Change in volume per atom and distance to the site's neighbours of point defects in crystals that contain tantalum

For 8 point defects in crystals that contain tantalum, change in volume per atom and distance to the site's neighbours were calculated with MACE-MPA-0 using MACE. The results are given below.

<table>
<tr><th>crystal</th><th>crystal structure</th><th>defect</th><th>change in volume (%)</th><th>mean distance to neighbours (Å)</th></tr>
<tr><td>Ta5W4Mo</td><td>P4/mmm</td><td>Hf-doped, cell of 40 atoms</td><td>0.5</td><td>2.841</td></tr>
<tr><td>TaCrC2</td><td>R-3m</td><td>25% Mn</td><td>0.7</td><td>2.092</td></tr>
<tr><td>TaVC2</td><td>R-3m</td><td>14.3% W</td><td>1.1</td><td>2.152</td></tr>
<tr><td>TaNbO5</td><td>P2/m</td><td>10% H</td><td>1.5</td><td>1.896</td></tr>
<tr><td>Ta3BeGa</td><td>Cmmm</td><td>Sn-doped, cell of 30 atoms</td><td>1.7</td><td>2.772</td></tr>
<tr><td>Ta3NbO10</td><td>Pm</td><td>10% F</td><td>1.8</td><td>2.128</td></tr>
<tr><td>TaSi2</td><td>P6_222</td><td>Sb-doped, cell of 27 atoms</td><td>2.2</td><td>2.918</td></tr>
<tr><td>Ta2C</td><td>CdI2 type</td><td>P-doped, cell of 27 atoms</td><td>2.5</td><td>2.339</td></tr>
</table>

Of all entries, Sb-doped TaSi2 has the largest distance to the site's neighbours, 2.918 Å, and TaNbO5 with 10% H the smallest, 1.896 Å. No clear relation between distance to the site's neighbours and change in volume per atom is seen in this table. A close match in distance to the site's neighbours between TaCrC2 with 25% Mn and Ta3NbO10 with 10% F (2.092 Å, 2.128 Å) is accompanied by a clear difference in change in volume per atom (0.7 %, 1.8 %).